### Computed values: minimum direct gap and volume per atom of crystals of space group Immm

Calculations with PBEsol in VASP 6.6.1 gave the minimum direct gap and volume per atom of 13 crystals of space group Immm. These values are collected in the table. Mean atomic mass depends only on the formula. It is not a result of the calculations.

```
crystal    minimum direct gap (eV)  mean atomic mass (u)  volume per atom (Å³)
Ga4InN5                       0.76                  46.4                 10.09
Cs5Br2Cl3                     4.41                  93.1                 43.29
Al2BN3                        3.55                  17.8                  7.38
Mg2SnS3                       1.04                  43.9                 19.82
Rb5Br2Cl3                     4.41                  69.3                 37.06
Hf3PbO8                       1.34                  72.6                 12.78
Rb2PtS2                       1.83                  86.0                 25.63
Li2PdO2                       1.76                  30.5                 10.24
Li2NiO2                       0.99                  20.9                  9.18
Mg3Zn2S5                      1.27                  36.4                 16.76
Na5Br2Cl3                     4.21                  38.1                 23.53
K5Br2Cl3                      4.54                  46.2                 32.37
Li2Cu2NCl                     1.73                  31.7                 15.88
```

The minimum direct gap tends to follow the volume per atom. It is mostly larger where the volume per atom is larger. Mg2SnS3 is an exception. Its volume per atom is larger than that of Al2BN3, 19.82 Å³ against 7.38 Å³. Yet its minimum direct gap is smaller, 1.04 eV against 3.55 eV. For K5Br2Cl3, the minimum direct gap is 4.54 eV. No other crystal here reaches that. At the other end stands Ga4InN5, with 0.76 eV. The crystals that contain bromine number 4. They have a mean minimum direct gap of 4.39 eV. For the rest it is 1.59 eV.